### Results for crystals that contain silicon: effective electron mass and minimum direct gap

The table below lists the effective electron mass and minimum direct gap of 7 crystals that contain silicon, calculated with RPBE in ABINIT 10.8.3. The crystal structures used in these calculations had previously been relaxed with PBEsol.

```
crystal,electron mass (mₑ),minimum direct gap (eV)
SiSnC2 (P3m1),0.408,1.83
Si3N4 (P6_3/m),0.507,4.61
Si3SnO8 (C2),0.809,3.70
Si4Ge (R3m),0.276,1.35
MgZnSi2N4 (Pc),0.338,4.08
SiC (P3m1),0.355,2.92
YScSi2O7 (C2),2.181,5.12
```

Among these crystals, YScSi2O7 has the largest minimum direct gap, at 5.12 eV, and Si4Ge the smallest, at 1.35 eV. For most pairs of crystals, the one with the larger effective electron mass also has the larger minimum direct gap. The trend does not hold for SiSnC2 and MgZnSi2N4. Although the effective electron mass of SiSnC2 is larger, at 0.408 mₑ compared with 0.338 mₑ, its minimum direct gap is smaller: 1.83 eV against 4.08 eV.